**Computed minimum direct gap and effective electron mass of crystals that contain zinc**

We calculated the minimum direct gap and effective electron mass of 6 crystals that contain zinc. The method was vdW-DF2, and the program was SIESTA. The results are in the table. A prior relaxation with PBE supplied the crystal structures. The mean atomic mass was not a result of the calculations. It followed from the formula.

<table>
<tr><th>crystal</th><th>structure</th><th>mean atomic mass (u)</th><th>minimum direct gap (eV)</th><th>electron mass (mₑ)</th></tr>
<tr><td>Zn3CdO4</td><td>Amm2</td><td>46.6</td><td>0.380</td><td>0.1</td></tr>
<tr><td>MgZn3O4</td><td>P-43m</td><td>35.6</td><td>1.596</td><td>0.2</td></tr>
<tr><td>Zn3Sb2O8</td><td>C2/c</td><td>43.7</td><td>1.492</td><td>0.3</td></tr>
<tr><td>Zn3As2O8</td><td>C2/c</td><td>36.5</td><td>2.248</td><td>0.3</td></tr>
<tr><td>Zn3P2O8</td><td>C2/c</td><td>29.7</td><td>3.436</td><td>0.4</td></tr>
<tr><td>Ba2ZnB6O12</td><td>R-3</td><td>28.4</td><td>5.251</td><td>0.5</td></tr>
</table>

Mean atomic mass and minimum direct gap tended to move in opposite directions. A higher mean atomic mass usually came with a smaller minimum direct gap. The tendency failed for Zn3As2O8 and MgZn3O4. Zn3As2O8 had a higher mean atomic mass (36.5 u against 35.6 u). But its minimum direct gap of 2.248 eV was larger than the 1.596 eV of MgZn3O4. Ba2ZnB6O12 had the largest minimum direct gap in the table, 5.251 eV. Zn3CdO4 had the smallest, 0.380 eV.